## Computed maximum atomic spin moments of crystals that contain potassium

We compute the maximum atomic spin moments of 11 crystals that contain potassium with SCAN, using VASP, and collect the results in the table. The crystal structures stem from an earlier PBEsol relaxation. Unlike the other columns, the mean atomic mass depends only on the formula. Whether all of these crystals can be made lies beyond what such calculations show, and some are known only on paper.

```
crystal            max. spin moment of an atom (μB)  mean atomic mass (u)
KMo2O4 (spinel)                                 2.2                 42.14
K2AgRuF6 (Fm-3m)                                0.8                 40.11
KFe2Sb2 (I4/mmm)                                2.3                 78.86
KMnAuS2 (I-4m2)                                 4.3                 71.03
KRuSn2O6 (P4/mmm)                               3.8                 47.36
KVCu3S4 (P-43m)                                 1.0                 45.44
K2FeAgF6 (Fm-3m)                                4.2                 35.59
KVO2 (P4/mmm)                                   2.2                 30.51
KVS2 (R3m)                                      1.9                 38.54
KMnCuS2 (I-4m2)                                 4.2                 44.34
KCrO2 (C2/m)                                    2.8                 30.77
```

At 4.3 μB, the maximum atomic spin moment of KMnAuS2 exceeds that of every other crystal here, and at 0.8 μB, the maximum atomic spin moment of K2AgRuF6 falls below all the rest. We find no clear link between the maximum atomic spin moment and the mean atomic mass in this set. Splitting the table, we find a mean maximum atomic spin moment of 1.7 μB for the 3 crystals that contain vanadium and of 3.1 μB for all others.